## Calculated longitudinal speed of sound, maximum zone-centre phonon frequency without LO shift and volume per atom of crystals that contain tin

This table gives the longitudinal speed of sound, maximum zone-centre phonon frequency without LO shift and volume per atom of 13 crystals that contain tin as calculated with PBEsol in VASP.

| crystal | longitudinal speed of sound (km/s) | max. phonon at Γ, no LO shift (cm⁻¹) | volume per atom (Å³) |
|---|---|---|---|
| Si5SnN8 (R-3m) | 10.714 | 904 | 9.10 |
| SnSiO4 (P2_12_12) | 8.134 | 794 | 9.74 |
| HfSnO3 (cubic perovskite) | 5.978 | 595 | 13.73 |
| TiSnO3 (P2_1/m) | 4.065 | 768 | 14.14 |
| Be2SiSnP4 (I-4) | 7.032 | 620 | 17.96 |
| Be2GeSnAs4 (I-4) | 5.127 | 558 | 20.80 |
| LiAlSn (half-Heusler) | 4.844 | 281 | 21.65 |
| RbKSn2O3 (R-3m) | 3.613 | 679 | 22.01 |
| Si3Sn (Fmm2) | 5.837 | 476 | 24.54 |
| Mg2SnTe3 (Immm) | 3.938 | 206 | 27.77 |
| CdSnAs2 (I-42d) | 3.917 | 223 | 28.02 |
| SnSb (rock salt) | 3.711 | 87 | 28.23 |
| Sn4PbTe4Se (I4/mmm) | 3.509 | 118 | 30.54 |

Crystals with a higher longitudinal speed of sound tend to have a smaller volume per atom. Compare Si3Sn with TiSnO3: although Si3Sn has the higher longitudinal speed of sound, 5.837 km/s as opposed to 4.065 km/s, its volume per atom (24.54 Å³) is larger than that of TiSnO3 (14.14 Å³). The tendency is broken by Mg2SnTe3 and RbKSn2O3 as well. Here the higher longitudinal speed of sound belongs to Mg2SnTe3, 3.938 km/s as opposed to 3.613 km/s, whereas the volume per atom is larger for Mg2SnTe3 (27.77 Å³) than for RbKSn2O3 (22.01 Å³). If only the 4 crystals that contain silicon are taken, the mean longitudinal speed of sound is 7.929 km/s. For the crystals that remain it is 4.300 km/s. The highest longitudinal speed of sound in this set belongs to Si5SnN8 (10.714 km/s) and the lowest to Sn4PbTe4Se (3.509 km/s). These results say nothing about whether every crystal listed can be made. Some are known only from calculations.